## Computed values of transverse speed of sound and lattice parameter a for crystals of space group P-43m that contain nitrogen

For 10 crystals of space group P-43m that contain nitrogen, the transverse speed of sound and lattice parameter a were computed at the LDA level with CP2K 2026.2. The results are collected in the table.

| crystal | transverse speed of sound (km/s) | a (Å) |
|---|---|---|
| B4AsN3 | 7.566 | 3.91 |
| Al4PN3 | 5.430 | 4.61 |
| Sc3AlN4 | 3.814 | 4.69 |
| Al4P3N | 4.747 | 5.14 |
| AlIn3N4 | 3.256 | 4.80 |
| B4As3N | 5.479 | 4.46 |
| In3BN4 | 3.461 | 4.61 |
| B4P3N | 7.824 | 4.28 |
| ScAl3N4 | 4.952 | 4.46 |
| Ga4P3N | 3.626 | 5.17 |

Where the transverse speed of sound is higher, the lattice parameter a is, as a rule, smaller. An exception is formed by Al4P3N and In3BN4: the transverse speed of sound of Al4P3N (4.747 km/s) is higher than that of In3BN4 (3.461 km/s), yet its lattice parameter a (5.14 Å) is larger than that of In3BN4 (4.61 Å). The transverse speed of sound ranges from 3.256 km/s for AlIn3N4 to 7.824 km/s for B4P3N.